Crystals of three elements: maximum zone-centre phonon frequency without LO shift, minimum optical phonon frequency and electron–phonon coupling constant

Set out below are the maximum zone-centre phonon frequency without LO shift, minimum optical phonon frequency and electron–phonon coupling constant of 9 crystals of three elements. Every value was calculated with the unnamed code, using PBEsol.

```
crystal   structure  max. phonon at Γ, no LO shift (cm⁻¹)  min. optical phonon at Γ (cm⁻¹)  electron–phonon coupling λ
Al4CuMo      I4/mmm                                   414                            48.34                       0.184
Al4CuW       I4/mmm                                   414                            49.55                       0.165
Pd6SiGe2      P-62m                                   366                            63.11                       0.291
AlCuPt2      I4/mmm                                   289                            95.37                       0.168
Ni6SiGe2      P-62m                                   399                           115.54                       0.230
Ti3WSi4        Pmm2                                   435                           120.44                       0.420
TaNi2Si2     I4/mmm                                   562                           136.27                       0.350
Sc2ZrN3       P-3m1                                   575                           165.57                       0.367
ZrTi2C         Cmmm                                   645                           166.41                       0.400
```

The electron–phonon coupling constant ranges from 0.165 for Al4CuW to 0.420 for Ti3WSi4. A higher minimum optical phonon frequency tends to accompany a larger electron–phonon coupling constant in this table. Compare Sc2ZrN3 with Ti3WSi4. With 165.57 cm⁻¹ against 120.44 cm⁻¹, Sc2ZrN3 has a higher minimum optical phonon frequency, yet its electron–phonon coupling constant of 0.367 is smaller than the 0.420 of Ti3WSi4. Averaged over the 3 crystals that contain copper, the electron–phonon coupling constant is 0.172, compared with 0.343 for the others.